The table lists the energy above the bulk and effective hole mass of 6 sheets that contain indium, all calculated with rVV10 in the unnamed plane-wave code.

```
crystal      form  energy above the bulk (J/m²)  hole mass (mₑ)
InSbS    2 layers                         0.389             0.6
InGeTe3  2 layers                         0.379             0.2
ScInTe3  2 layers                         0.354             0.2
In2SeS   4 layers                         0.335             2.0
InS      4 layers                         0.333             2.6
GaInS2   3 layers                         0.324             2.6
```

A higher energy above the bulk usually comes with a smaller effective hole mass here, with some exceptions. Take InSbS and ScInTe3: the energy above the bulk is higher for InSbS (0.389 J/m² against 0.354 J/m²), but the effective hole mass is larger (0.6 mₑ against 0.2 mₑ). Looking at energy above the bulk, the range runs from 0.324 J/m² for GaInS2 up to 0.389 J/m² for InSbS.